## Table of maximum zone-centre phonon frequency without LO shift and mean nearest-neighbour distance for crystals that contain arsenic

Each row of the table corresponds to one of 18 crystals that contain arsenic and gives its maximum zone-centre phonon frequency without LO shift and mean nearest-neighbour distance. The values were calculated with GFN1-xTB using tblite 0.8.0.

```
crystal            max. phonon at Γ, no LO shift (cm⁻¹)  mean nearest-neighbour distance (Å)
Al4AsP3 (P-43m)                                  379.89                               2.3982
AlIn3As3P (P3m1)                                 401.33                               2.5163
B6AsN5 (Cm)                                     1070.96                               1.6120
Al2AsP (Pm)                                      410.64                               2.3855
Al4GaAs5 (Cm)                                    350.42                               2.4186
In5As4P (I-4m2)                                  333.90                               2.6183
Ga7BAs8 (Pm)                                     490.59                               2.3640
Al8BiAs7 (Pmm2)                                  359.18                               2.4607
Al6SbAs2P3 (P3m1)                                462.31                               2.3966
In6As5P (Pm)                                     327.88                               2.6129
Al6GaAs6N (Imm2)                                 398.35                               2.3359
AlGa5As6 (Cm)                                    322.31                               2.4723
Al2GaInBAs5 (R3m)                                605.93                               2.3319
Ga5SbAs4 (Cm)                                    226.17                               2.5111
GaAl3As4 (Amm2)                                  343.87                               2.4264
Ga7SbAs6 (I-4m2)                                 243.77                               2.5141
B4AsN3 (P-43m)                                  1085.58                               1.6913
Al10SbAsP8 (Pm)                                  442.19                               2.3942
```

The mean nearest-neighbour distance ranges from 1.6120 Å for B6AsN5 up to 2.6183 Å for In5As4P. As a rule, though not without exceptions, the crystals whose maximum zone-centre phonon frequency without LO shift is higher are those whose mean nearest-neighbour distance is smaller. An example that runs the other way is AlIn3As3P, whose maximum zone-centre phonon frequency without LO shift of 401.33 cm⁻¹ is higher than the 343.87 cm⁻¹ of GaAl3As4, while its mean nearest-neighbour distance, 2.5163 Å, is larger than the 2.4264 Å found for GaAl3As4.